### Crystals of space group P3m1 compared by mean nearest-neighbour distances

This entry covers 12 crystals of space group P3m1. Their mean nearest-neighbour distances were calculated with GFN1-xTB, using tblite. The mean atomic mass is given for reference. It follows from the formula alone.

```
crystal      mean atomic mass (u)  mean nearest-neighbour distance (Å)
Si3C5                        18.0                                 1.81
SiGeSn                       73.1                                 2.50
ZrW3Se4S4                    90.6                                 2.49
Si6GePb2C7                   46.2                                 2.00
GaB5P2N4                     20.1                                 1.69
Ga4In2SbAs5                  83.7                                 2.53
Al2GaIn3As6                  76.5                                 2.50
Si4GeSn3                     67.6                                 2.52
Ga4As3P                      66.8                                 2.48
Ge2Sn9C                     102.1                                 2.59
Al3GaAs2P2                   45.3                                 2.41
Ge5PbC2                      74.3                                 2.19
```

Where the mean nearest-neighbour distance is larger, the mean atomic mass is mostly higher too. Compare Si4GeSn3 with ZrW3Se4S4. The mean nearest-neighbour distance of Si4GeSn3 is larger, at 2.52 Å versus 2.49 Å. Its mean atomic mass, at 67.6 u versus 90.6 u, is lower all the same. The mean nearest-neighbour distance is largest for Ge2Sn9C, with 2.59 Å. It is smallest for GaB5P2N4, with 1.69 Å.